The table below lists the lattice parameter a and band gap of 7 crystals of space group R3m, all calculated with SG4 in VASP 6.6.1.

| crystal | a (Å) | band gap (eV) |
|---|---|---|
| B2SbAs | 3.534 | 0.51 |
| AlGa3P4 | 3.843 | 1.39 |
| Ga3AlAs4 | 4.002 | 0.70 |
| Ga2SbAs | 4.161 | 0.00 |
| Al2SbAs | 4.176 | 0.39 |
| GaIn3Sb2P2 | 4.298 | 0.00 |
| In2SbAs | 4.453 | 0.00 |

Averaging the band gap over the 3 crystals that contain aluminium gives 0.83 eV, compared with 0.13 eV for the rest. As a rule, though not without exceptions, a larger band gap goes together with a smaller lattice parameter a in this table. A case that runs against it is AlGa3P4, whose band gap of 1.39 eV exceeds the 0.51 eV of B2SbAs, while its lattice parameter a of 3.843 Å is larger than the value for B2SbAs, 3.534 Å.